Density of states near the Fermi level, density and Fermi velocity of crystals of space group R-3m

For 15 crystals of space group R-3m, the density of states near the Fermi level, density and Fermi velocity were calculated with PBEsol in GPAW 26.7.0 and collected in the table below. The mean atomic mass was not a calculated result. It followed directly from the chemical formula.

```
crystal  DOS within 0.2 eV of the Fermi level (states/eV per atom)  density (g/cm³)  mean atomic mass (u)  mean Fermi velocity (×10⁵ m/s)
InAg                                                         0.368              9.2                111.34                            11.8
Si3Ge                                                        0.457              2.9                 39.22                             8.2
PbC                                                          0.344              8.8                109.61                             7.7
ZnPt                                                         0.512             15.1                130.23                             6.9
ReW3                                                         0.711             19.9                184.43                             6.5
BaGaAg2                                                      0.549              6.8                105.70                             5.7
MgZnTe2                                                      0.275              5.9                 86.22                             4.5
ZnCrTe2                                                      0.448              7.0                 93.14                             4.4
TaRu                                                         1.175             14.9                141.01                             4.3
MnMo                                                         1.389              9.5                 75.44                             3.8
LuY                                                          1.415              7.6                131.94                             3.3
TaVS2                                                        1.087              8.6                 74.00                             3.2
NaTiO2                                                       0.486              4.1                 25.71                             3.2
NaTiSe2                                                      0.580              4.7                 57.20                             2.9
CeHf                                                         2.453             11.2                159.31                             2.6
```

No crystal in the table exceeded ReW3 in density, which came to 19.9 g/cm³, and none fell below Si3Ge, at 2.9 g/cm³. A higher density mostly went together with a higher mean atomic mass. Compared with LuY, MnMo had a higher density, 9.5 g/cm³ against 7.6 g/cm³, but a lower mean atomic mass, 75.44 u against 131.94 u, contrary to the tendency. Despite having heavier atoms, LuY was less dense than MnMo. Each atom took up 28.9 Å³, against 13.2 Å³ for MnMo, and this explained the result. TaVS2 and BaGaAg2 likewise did not follow the tendency: with 8.6 g/cm³ against 6.8 g/cm³, TaVS2 had the higher density, while its mean atomic mass was lower, at 74.00 u against 105.70 u for BaGaAg2. Although its atoms were heavier, BaGaAg2 was less dense than TaVS2, because its volume per atom was larger: 25.7 Å³ against 14.3 Å³.